# Mean nearest-neighbour distance and band gap of single layers

The following table collects mean nearest-neighbour distance and band gap for 10 single layers. These are calculated values, obtained with PBEsol using VASP.

| crystal | mean nearest-neighbour distance (Å) | band gap (eV) |
|---|---|---|
| TaIrTe4 | 2.69 | 0.000 |
| Ni2TeSe | 2.34 | 0.000 |
| Zr2WSnSe8 | 2.59 | 0.000 |
| Sc2GeTe3Se | 2.78 | 0.000 |
| ZnSnI5Br | 2.74 | 0.952 |
| Pt3Te2Se3S | 2.49 | 1.194 |
| Sn4SO3 | 2.19 | 1.760 |
| Ga6TeSe3S2 | 2.42 | 2.254 |
| ZrO2 | 2.11 | 4.492 |
| AlClO | 2.01 | 5.920 |

If we take the 3 crystals that contain oxygen, their mean band gap is 4.057 eV. For the remaining crystals it is 0.629 eV. If we compare the mean nearest-neighbour distance with the band gap, we see a general tendency for a larger mean nearest-neighbour distance to come with a smaller band gap. The tendency is not without exceptions. Compare ZnSnI5Br with Ni2TeSe: the mean nearest-neighbour distance of ZnSnI5Br, 2.74 Å, is larger than the 2.34 Å of Ni2TeSe, and yet the band gap of ZnSnI5Br, 0.952 eV, is larger than that of Ni2TeSe, 0.000 eV.